### Computed ionisation energy, electron affinity and mean nearest-neighbour distance of films with (100) faces

The table below lists 14 films with (100) faces with their ionisation energy, electron affinity and mean nearest-neighbour distance, all calculated with PBEsol in VASP.

| crystal | crystal structure | film | ionisation energy (eV) | electron affinity (eV) | mean nearest-neighbour distance (Å) |
|---|---|---|---|---|---|
| Pb4Te3S(100) | C2/m | 7.3 Å | 5.00 | 4.979 | 2.95 |
| Pb4TeSeS2(100) | C2/m | 14.1 Å | 5.35 | 4.255 | 2.82 |
| LiBiTeSe(100) | Pmn2_1 | 4.5 Å | 4.88 | 3.660 | 2.75 |
| In3Sb2As(100) | I-4m2 | 6.8 Å | 4.63 | 4.508 | 2.74 |
| LaCuTeO(100) | P4/nmm | 10.3 Å | 3.19 | 2.077 | 2.42 |
| LaScO3(100) | Pnma | 11.5 Å | 5.64 | 2.028 | 2.11 |
| YSc4N5(100) | I4/m | 3.6 Å | 3.52 | 2.521 | 2.09 |
| In2O3(100) | C2/m | 5.8 Å | 6.39 | 5.596 | 2.09 |
| Sc2GaIn2N5(100) | – | 9 Å, Ga at the surface | 4.67 | 4.627 | 2.03 |
| GaInN2(100) | Pmn2_1 | 5.0 Å | 5.36 | 4.755 | 1.94 |
| GeSnO4(100) | P-42_1m | 6.9 Å | 8.04 | 6.226 | 1.89 |
| CaLi2GeO4(100) | I-42m | 7.7 Å | 7.06 | 3.629 | 1.87 |
| HfCdAs2O8(100) | I-4m2 | 3.4 Å | 6.99 | 5.014 | 1.80 |
| SnSiO4(100) | I-4 | 7.9 Å | 8.42 | 5.412 | 1.68 |

For the ionisation energy, the range runs from 3.19 eV for LaCuTeO(100) up to 8.42 eV for SnSiO4(100). As a rule of thumb for this table, the larger the mean nearest-neighbour distance, the lower the ionisation energy, although the trend is not strict. For Pb4TeSeS2(100) against YSc4N5(100) it works the other way: the larger mean nearest-neighbour distance belongs to Pb4TeSeS2(100) (2.82 Å against 2.09 Å), but the ionisation energy of Pb4TeSeS2(100) is higher (5.35 eV against 3.52 eV). Likewise, Pb4Te3S(100) has a larger mean nearest-neighbour distance than LaCuTeO(100) (2.95 Å vs. 2.42 Å) but an ionisation energy that is higher (5.00 eV vs. 3.19 eV). LaScO3(100) and YSc4N5(100) have nearly the same mean nearest-neighbour distance (2.11 Å and 2.09 Å), but clearly different ionisation energies: 5.64 eV for LaScO3(100) and 3.52 eV for YSc4N5(100).